### Gap between filled and empty levels and maximum atomic spin moment across chlorine vacancies in crystals that contain chlorine

For 6 chlorine vacancies in crystals that contain chlorine, the table gives the gap between filled and empty levels and maximum atomic spin moment as HSE06 calculations in VASP yield them. The crystal structures rest on a relaxation with PBEsol, carried out before the present calculations.

| crystal | crystal structure | defect | gap between filled and empty levels (eV) | max. spin moment of an atom (μB) |
|---|---|---|---|---|
| K2BrCl | P4/mmm | Cl vacancy, cell of 31 atoms | 0.536 | 0.008 |
| RbCl | rock salt | Cl vacancy, cell of 31 atoms | 0.541 | 0.011 |
| Na5BrCl4 | R-3m | Cl vacancy (site 1 of 2), cell of 29 atoms | 0.678 | 0.019 |
| LiCl | rock salt | Cl vacancy, cell of 31 atoms | 1.617 | 0.018 |
| Sr3AsCl3 | Pm-3m | Cl vacancy, cell of 27 atoms | 0.905 | 0.024 |
| Na6MnCl8 | Fm-3m | Cl vacancy (5-fold site), cell of 29 atoms | 0.911 | 4.555 |

As a rule, the crystals with the larger maximum atomic spin moment also show the larger gap between filled and empty levels. Compare the Cl vacancy in Sr3AsCl3 with the Cl vacancy in LiCl: the maximum atomic spin moment of the Cl vacancy in Sr3AsCl3, 0.024 μB, exceeds that of the Cl vacancy in LiCl, 0.018 μB, yet the gap between filled and empty levels of the Cl vacancy in Sr3AsCl3, 0.905 eV, is smaller than the 1.617 eV of the Cl vacancy in LiCl. The Cl vacancy in LiCl has the largest gap between filled and empty levels in the table, 1.617 eV, and the Cl vacancy in K2BrCl the smallest, 0.536 eV.